# Young's modulus, Debye temperature and elastic constant C44 for a set of crystals of space group P-3m1 that contain silicon

The table below lists the Young's modulus, Debye temperature and elastic constant C44 of 17 crystals of space group P-3m1 that contain silicon, calculated with PET-OMat-S in UPET 0.3.1.

```
crystal   Young's modulus (GPa)  elastic Debye temperature (K)  C44 (GPa)
BaSi2                     74.03                         298.84       47.6
Ba2EuSi6                  75.81                         294.03       47.0
Ba2CaSi6                  82.41                         342.85       46.5
Ni2RuSi6                  88.33                         347.38       32.6
CoPt2Si6                  92.53                         285.46       22.6
YAl2SiGe                 102.03                         387.40       52.9
CoRu2Si6                 107.36                         366.66       62.2
CoIr2Si6                 123.25                         330.87       58.0
Co2PdSi6                 124.17                         413.50       55.3
Co2PtSi6                 135.40                         390.76       53.2
Ti3MoSi2                 163.14                         453.19       48.0
CoNi7Si4                 171.84                         441.75       56.3
Ni7RuSi4                 175.22                         432.93       56.5
Ni7IrSi4                 177.24                         406.99       57.5
FeCo2Si6                 178.09                         531.71       62.6
ZrSi2N3                  341.74                         777.87      130.4
Nb2SiN3                  384.50                         710.44      149.1
```

Where Young's modulus is higher, Debye temperature is usually higher too. Compare Ni7IrSi4 with Ti3MoSi2. The Young's modulus of Ni7IrSi4 is higher (177.24 GPa against 163.14 GPa), yet its Debye temperature (406.99 K) is lower than that of Ti3MoSi2 (453.19 K). Likewise, CoPt2Si6 shows a higher Young's modulus than BaSi2 (92.53 GPa vs. 74.03 GPa), while its Debye temperature is lower (285.46 K vs. 298.84 K). The 3 crystals that contain barium have a mean Debye temperature of 311.91 K. The others average 448.35 K.